Here we look at 8 crystals of space group P2/m that contain nitrogen. For each one, the lattice parameter b and formation energy were computed with PBEsol, using Quantum ESPRESSO 7.5, and the results are collected in the table.

```
crystal    b (Å)  formation energy (eV/atom)
TiCrN2     2.963                       -1.27
Ta2Mo2CN   3.051                       -0.56
Ta2WMoCN   3.053                       -0.52
TiNb7N8    3.072                       -1.31
HfNb7N8    3.098                       -1.31
ZrNb7N8    3.105                       -1.31
Y2ScAlN4   3.240                       -1.63
Y4Sc3GaN8  3.278                       -1.67
```

For formation energy, the table runs from -1.67 eV/atom for Y4Sc3GaN8 up to -0.52 eV/atom for Ta2WMoCN. In this table, lattice parameter b and formation energy tend to pull against each other, with a larger lattice parameter b in most cases pairing with a lower formation energy. The trend breaks for Ta2WMoCN and TiCrN2: Ta2WMoCN has a larger lattice parameter b (3.053 Å, against 2.963 Å for TiCrN2), but the formation energy of Ta2WMoCN is higher, at -0.52 eV/atom against -1.27 eV/atom.